## Effective hole mass and band gap of crystals that contain lead

What follows is a table of effective hole mass and band gap for 6 crystals that contain lead, computed with PBEsol in PySCF. Before these calculations, the structures were relaxed with r2SCAN, which is a different method from the one used for the values here. The mean atomic mass is not a result of the calculations. It follows directly from the formula.

\begin{tabular}{lrrr}
\hline
crystal & hole mass (mₑ) & mean atomic mass (u) & band gap (eV) \\
\hline
ZnPbSeS (P3m1) & 0.596 & 95.9 & 0.46 \\
PbTe (P6\_3/mmc) & 0.152 & 167.4 & 0.84 \\
CsPbI2Br (P4/mmm) & 0.117 & 134.8 & 1.19 \\
CsPbBrCl2 (P4/mmm) & 0.154 & 98.2 & 1.46 \\
Sr2HfPbO6 (Fm-3m) & 1.229 & 65.7 & 2.61 \\
PbCl2 (Pnma) & 1.954 & 92.7 & 3.66 \\
\hline
\end{tabular}

There is a tendency for a larger effective hole mass to go with a lower mean atomic mass. It is a tendency, not a strict rule. An example that does not fit is PbTe, whose effective hole mass of 0.152 mₑ is larger than the 0.117 mₑ of CsPbI2Br, while its mean atomic mass, at 167.4 u, is higher than the 134.8 u of CsPbI2Br. PbTe and CsPbBrCl2 have nearly the same effective hole mass (0.152 mₑ and 0.154 mₑ), but their mean atomic mass differs clearly: 167.4 u against 98.2 u. The band gaps from PBEsol usually fall below measured values.